Formation energy and density in crystals of space group Pmmm

The formation energy and density of 12 crystals of space group Pmmm were calculated with LDA in GPAW and are tabulated below. The column for mean atomic mass reflects the formula alone, not the calculations.

| crystal | formation energy (eV/atom) | mean atomic mass (u) | density (g/cm³) |
|---|---|---|---|
| Hg3SiTe | 0.1122 | 151.5 | 10.58 |
| Cd3SiTe | 0.1716 | 98.6 | 7.03 |
| YScGa10Pt2 | −0.6008 | 87.2 | 8.48 |
| SrHfGa10Co2 | −0.3803 | 77.2 | 7.95 |
| Zn3SiTe | 0.2372 | 70.4 | 5.77 |
| TiNbGa2 | −0.4294 | 70.1 | 7.68 |
| YScGa10Ni2 | −0.5252 | 67.7 | 7.11 |
| Ti3TaSi2Ge2 | −0.4750 | 65.7 | 7.36 |
| Ti3VSi2Ge2 | −0.4805 | 49.5 | 5.82 |
| Mg3SiTe | −0.1659 | 45.7 | 2.96 |
| Ti3NbSi4 | −0.5637 | 43.6 | 5.12 |
| Al5Cu | −0.0276 | 33.1 | 3.70 |

Density and mean atomic mass tend to rise together, a higher density mostly going with a higher mean atomic mass. TiNbGa2 departs from this: its density is higher than that of Cd3SiTe (7.68 g/cm³ against 7.03 g/cm³), yet its mean atomic mass is lower (70.1 u against 98.6 u).

More room per atom, 23.271 Å³ in Cd3SiTe against 15.147 Å³ in TiNbGa2, accounts for the lower density of Cd3SiTe, despite its heavier atoms. Along Zn3SiTe 5.77 g/cm³, Cd3SiTe 7.03 g/cm³, Hg3SiTe 10.58 g/cm³, with one element descending its group, the density grows at every step.